**Silicon vacancies in crystals that contain nitrogen compared by maximum shift of a host atom and outward shift of the neighbours**

The table lists 9 silicon vacancies in crystals that contain nitrogen with their maximum shift of a host atom and outward shift of the neighbours. We calculate all values with SevenNet-l3i5 in SevenNet.

```
crystal     crystal structure                                      defect  max. shift of a host atom (Å)  mean outward shift of neighbours (Å)
Si5GeN8                  R-3m  Si vacancy (4-fold site), cell of 27 atoms                           0.27                                 0.251
Mg2SiGeN4                  Pc                Si vacancy, cell of 31 atoms                           0.40                                 0.246
MgZnSi2N4                  Pc  Si vacancy (site 2 of 2), cell of 31 atoms                           0.32                                 0.209
Si2GeN4                    Pm  Si vacancy (site 1 of 4), cell of 27 atoms                           0.24                                 0.194
Si2GeSn3N8                 Pm  Si vacancy (site 2 of 2), cell of 27 atoms                           0.32                                 0.189
Si3Ge3N8                   R3                Si vacancy, cell of 27 atoms                           0.31                                 0.182
Ge2SiN4                    Cc                Si vacancy, cell of 27 atoms                           0.24                                 0.166
Si3N4                  P6_3/m                Si vacancy, cell of 41 atoms                           0.21                                 0.138
Si3GeSn2N8                 Pm  Si vacancy (site 2 of 3), cell of 27 atoms                           0.19                                 0.136
```

The maximum shift of a host atom of the Si vacancy in Mg2SiGeN4 is 0.40 Å. This is the largest value here. The smallest value belongs to the Si vacancy in Si3GeSn2N8, at 0.19 Å. As a rule, a larger maximum shift of a host atom comes with a larger outward shift of the neighbours. The rule is a tendency, not a law.

An exception is the Si vacancy in Si2GeSn3N8 against the Si vacancy in Si5GeN8. Its maximum shift of a host atom is larger (0.32 Å against 0.27 Å), yet its outward shift of the neighbours is smaller (0.189 Å against 0.251 Å). The Si vacancy in Si3Ge3N8 and the Si vacancy in Si2GeN4 give one more counterexample. Here the Si vacancy in Si3Ge3N8 has the larger maximum shift of a host atom: 0.31 Å versus 0.24 Å. But the outward shift of the neighbours of the Si vacancy in Si3Ge3N8 is 0.182 Å, and that value is smaller than the 0.194 Å of the Si vacancy in Si2GeN4.